For 9 films that contain boron, band gap and electron affinity were calculated with r2SCAN in VASP and are tabulated below. All crystal structures had been relaxed with PBE prior to these calculations.

```
crystal        crystal structure                    film  band gap (eV)  electron affinity (eV)
BSb(110)                       –  8 Å, Sb at the surface            0.4                    4.54
RbBH4(001)                 F-43m                  17.4 Å            6.4                    0.49
LaBO3(010)                P2_1/m                   5.1 Å            4.1                    2.69
AlB2P3(11-20)               P3m1                   3.4 Å            1.8                    4.07
B2SbP(11-20)                P3m1                   3.5 Å            1.0                    4.35
Al2B5N7(110)                   –  9 Å, Al at the surface            0.5                    2.43
BN(10-10)               wurtzite                   8.8 Å            4.3                    2.28
BP(10-10)               wurtzite                  13.9 Å            0.7                    4.42
KBH4(110)                  F-43m                   9.5 Å            6.1                    0.71
```

Electron affinity and band gap tend to move in opposite directions across the table. Compared with Al2B5N7(110), AlB2P3(11-20) has a larger electron affinity, 4.07 eV against 2.43 eV, but a larger band gap, 1.8 eV against 0.5 eV.